### Computed maximum atomic spin moment, density of states near the Fermi level and degree of spin polarisation near the Fermi level in crystals that contain iron

This table holds the maximum atomic spin moment, density of states near the Fermi level and degree of spin polarisation near the Fermi level of 9 crystals that contain iron. All values were computed in the unnamed plane-wave code at the PBEsol level. These calculations say nothing about whether each crystal can be made, and some of them exist only on paper.

```
crystal,structure,max. spin moment of an atom (μB),DOS within 0.2 eV of the Fermi level (states/eV per atom),degree of spin polarisation (%)
TiFe2BiO6,R3,3.498,0.57,99.11
CaFeSO,P6_3mc,2.897,0.60,80.71
FePd,C2/m,2.864,0.66,59.44
Fe2Co3Ag3,P4mm,2.854,0.75,53.80
MnFeNi5Pt,Immm,3.163,0.78,30.61
FePdPt2,P4/mmm,3.255,1.12,38.38
MnFe3,Pmma,2.212,1.15,47.09
Fe2PtRu,P4/mmm,2.492,1.49,31.38
Fe2PdRu,P4/mmm,2.829,1.57,25.28
```

Of the crystals in the table, TiFe2BiO6 has the largest maximum atomic spin moment, 3.498 μB, and MnFe3 the smallest, 2.212 μB. As a tendency, the crystals with the higher densities of states near the Fermi level are those with the smaller maximum atomic spin moments, with some exceptions. FePdPt2 and FePd go the other way. Although the density of states near the Fermi level of FePdPt2 is higher (1.12 states/eV per atom versus 0.66 states/eV per atom), its maximum atomic spin moment of 3.255 μB is larger than the 2.864 μB found for FePd. Fe2PdRu and MnFe3 likewise do not follow the pattern. Fe2PdRu has a higher density of states near the Fermi level than MnFe3 (1.57 states/eV per atom and 1.15 states/eV per atom), while its maximum atomic spin moment is larger, at 2.829 μB for Fe2PdRu and 2.212 μB for MnFe3.